For 8 crystals that contain molybdenum, the table gives elastic constant C11, mean nearest-neighbour distance and density. The values come from SevenNet-l3i5 calculations that I run in SevenNet. Unlike the other columns, the mean atomic mass follows directly from the formula.

| crystal | structure | C11 (GPa) | mean nearest-neighbour distance (Å) | mean atomic mass (u) | density (g/cm³) |
|---|---|---|---|---|---|
| Zr3GaMo3Sn | R3 | 213 | 2.6870 | 93.74 | 8.432 |
| TiMoN2 | P-6m2 | 444 | 2.1709 | 42.96 | 6.985 |
| TiMoN2 | P-3m1 | 380 | 2.1542 | 42.96 | 7.041 |
| WMoC | I-4m2 | 497 | 2.1004 | 97.27 | 12.769 |
| TaMoC2 | P-3m1 | 383 | 2.2418 | 75.23 | 11.004 |
| Rb4MoS4 | P-43m | 12 | 2.7970 | 62.90 | 2.985 |
| TaNb2Co7Mo3 | R3m | 341 | 2.4840 | 82.09 | 10.329 |
| HfMoN2 | P-3m1 | 441 | 2.2548 | 75.61 | 11.170 |

I see a tendency for the elastic constant C11 to be lower in crystals whose mean nearest-neighbour distance is larger. Against this tendency, HfMoN2 has a larger mean nearest-neighbour distance than TiMoN2 (P-3m1) (2.2548 Å against 2.1542 Å) and yet a higher elastic constant C11 (441 GPa against 380 GPa). The mean nearest-neighbour distance is largest for Rb4MoS4, at 2.7970 Å, and smallest for WMoC, at 2.1004 Å.